Volume per atom and density of crystals of space group P4/mmm

The values in the following table, the volume per atom and density of 8 crystals of space group P4/mmm, were obtained from PBE calculations in VASP 6.6.1. The mean atomic mass needs no calculation of the crystal, since it follows from the formula alone.

| crystal | mean atomic mass (u) | volume per atom (Å³) | density (g/cm³) |
|---|---|---|---|
| ScAgSbCl | 77.51 | 25.3 | 5.1 |
| Lu2AsN | 109.72 | 18.7 | 9.8 |
| Be3Cd2S | 47.32 | 18.2 | 4.3 |
| SiGe5 | 65.21 | 25.5 | 4.3 |
| MoH4 | 20.00 | 8.1 | 4.1 |
| Ta2Bi2O | 159.17 | 27.8 | 9.5 |
| Mg3CdS2 | 41.57 | 19.1 | 3.6 |
| Cd2S | 85.63 | 28.2 | 5.0 |

Crystals with a higher mean atomic mass tend to have a higher density as well. One exception is Ta2Bi2O, which has a higher mean atomic mass than Lu2AsN (159.17 u against 109.72 u) but a lower density (9.5 g/cm³ against 9.8 g/cm³).

Since density is mass per volume, it can be written as the mean atomic mass over the volume per atom. Expressed in u and Å³, this ratio becomes a density in g/cm³ once it is multiplied by 1.6605. Of the crystals in the table, Lu2AsN has the highest density, at 9.8 g/cm³, while Mg3CdS2 has the lowest, at 3.6 g/cm³. If we separate the 3 crystals that contain sulfur from the rest, their mean density is 4.3 g/cm³, compared with 6.6 g/cm³ for the rest.